The table lists the calculated formation energy, density of states near the Fermi level, Fermi velocity and mean nearest-neighbour distance of 6 crystals that contain gallium. All values were obtained with PBE in VASP 6.6.1.

| crystal | structure | formation energy (eV/atom) | DOS within 0.2 eV of the Fermi level (states/eV per atom) | mean Fermi velocity (×10⁵ m/s) | mean nearest-neighbour distance (Å) |
|---|---|---|---|---|---|
| GaFe2Co | Heusler | -0.0466 | 1.12 | 2.79 | 2.50 |
| LiHfGa | P-6m2 | -0.2208 | 0.57 | 3.61 | 2.67 |
| NbGaRhRu | P4mm | -0.4445 | 0.71 | 3.73 | 2.65 |
| GaBi | P4/mmm | 0.0839 | 0.49 | 9.96 | 3.33 |
| GaSb | rock salt | 0.0448 | 0.59 | 11.35 | 2.90 |
| ZnGa2 | P4/mmm | 0.0302 | 0.33 | 11.42 | 2.67 |

Where the formation energy is higher, the mean nearest-neighbour distance is mostly larger too. An exception to this trend is GaFe2Co: its formation energy is higher than that of LiHfGa (-0.0466 eV/atom vs -0.2208 eV/atom), yet its mean nearest-neighbour distance is smaller (2.50 Å vs 2.67 Å). Of the crystals listed, GaBi has the highest formation energy (0.0839 eV/atom) and NbGaRhRu the lowest formation energy (-0.4445 eV/atom).